Density, band gap and volume per atom of crystals that contain tungsten

Listed below are 20 crystals that contain tungsten, each with its density, band gap and volume per atom, all calculated with GFN1-xTB as implemented in tblite 0.8.0.

| crystal | structure | density (g/cm³) | band gap (eV) | volume per atom (Å³) |
|---|---|---|---|---|
| W2SeS3 | Pmn2_1 | 8.598 | 1.6 | 17.5 |
| WMoS4 | Pmma | 6.519 | 1.5 | 17.3 |
| WMoS4 | C2/m | 6.519 | 1.5 | 17.3 |
| W4TeS7 | Cm | 8.630 | 1.5 | 17.4 |
| WMoS4 | Pmmn | 6.519 | 1.5 | 17.3 |
| W3MoS8 | Pmm2 | 7.290 | 1.4 | 17.2 |
| W3MoSe4S4 | Pmm2 | 8.399 | 1.3 | 18.0 |
| W3MoSe8 | Pmm2 | 9.296 | 1.2 | 19.0 |
| W2Mo2Se7S | Pm | 8.308 | 1.2 | 19.1 |
| WMoSe4 | P-3m1 | 8.531 | 1.0 | 19.3 |
| W4TeS7 | P3m1 | 8.718 | 0.8 | 17.3 |
| W3SnS8 | Imm2 | 7.255 | 0.0 | 17.7 |
| WSe3 | P6/mmm | 5.481 | 0.0 | 31.9 |
| TaWMo2Se3S5 | Pm | 7.428 | 0.0 | 17.8 |
| ZrW3Se8 | Pmm2 | 8.828 | 0.0 | 20.0 |
| NbW2S6 | Cm | 7.281 | 0.0 | 16.5 |
| WS3 | ReO3 type | 4.569 | 0.0 | 25.4 |
| TaW3S8 | Cm | 8.249 | 0.0 | 16.6 |
| WSe3 | P4/nmm | 5.568 | 0.0 | 31.4 |
| ReW3Se8 | Pmm2 | 10.105 | 0.0 | 18.8 |

No clear relation between the band gap and the density is evident in this table.